# Calculated formation energy and mean nearest-neighbour distance of crystals of four elements

The following table gives formation energy and mean nearest-neighbour distance for 7 crystals of four elements. The values were obtained from SevenNet-0 calculations performed with SevenNet 0.13.0. Unlike the other columns, the mean atomic mass is determined by the formula alone.

| crystal | formation energy (eV/atom) | mean nearest-neighbour distance (Å) | mean atomic mass (u) |
|---|---|---|---|
| MgZnGeO4 (Imma) | -1.96 | 1.89 | 32 |
| HfTiGe2O6 (Pmm2) | -2.30 | 1.96 | 47 |
| VCrCN (R3m) | -0.49 | 2.04 | 32 |
| Al2In3BAs6 (Cm) | -0.15 | 2.40 | 72 |
| ScAl2GaAs4 (I4/mmm) | -0.48 | 2.68 | 59 |
| CdRh2GePb2 (Fmm2) | -0.15 | 2.75 | 134 |
| Sn3TeSeS (P3m1) | -0.39 | 2.89 | 99 |

- In terms of mean nearest-neighbour distance, Sn3TeSeS (2.89 Å) and MgZnGeO4 (1.89 Å) mark the two ends of the range.
- A larger mean nearest-neighbour distance is, for the most part, accompanied by a higher mean atomic mass.
- The tendency does not hold for VCrCN and HfTiGe2O6. Although VCrCN has a larger mean nearest-neighbour distance (2.04 Å, against 1.96 Å for HfTiGe2O6), its mean atomic mass of 32 u is lower than the 47 u of HfTiGe2O6.